Values for electron affinity, maximum atomic spin moment and ionisation energy of 7 films that contain chromium come from PBEsol calculations run in the unnamed plane-wave code.

| crystal | crystal structure | film | electron affinity (eV) | max. spin moment of an atom (μB) | ionisation energy (eV) |
|---|---|---|---|---|---|
| LuCrO3(100) | Pnma | 8.2 Å | 3.6 | 2.27 | 4.01 |
| CsCrS2(11-20) | R-3m | 7.3 Å | 2.6 | 2.79 | 2.70 |
| TaCrO4(100) | Pmn2_1 | 6.1 Å | 4.8 | 2.18 | 5.17 |
| NaCrS2(11-20) | R-3m | 8.8 Å | 4.0 | 2.71 | 4.03 |
| TiCrO4(100) | Pmn2_1 | 4.4 Å | 4.8 | 2.05 | 5.15 |
| CsCrCl3(010) | C2/m | 7.1 Å | 3.4 | 3.31 | 3.65 |
| CrF3(10-10) | R-3c | 7.1 Å | 5.8 | 2.36 | 6.19 |

The largest maximum atomic spin moment belongs to CsCrCl3(010) (3.31 μB) and the smallest to TiCrO4(100) (2.05 μB). Crystals with a larger electron affinity mostly have a smaller maximum atomic spin moment.

An exception: CrF3(10-10) has a larger electron affinity than TaCrO4(100) (5.8 eV, 4.8 eV), and still its maximum atomic spin moment is larger (2.36 μB, 2.18 μB). The 3 crystals that contain oxygen have a mean maximum atomic spin moment of 2.17 μB, the others 2.79 μB.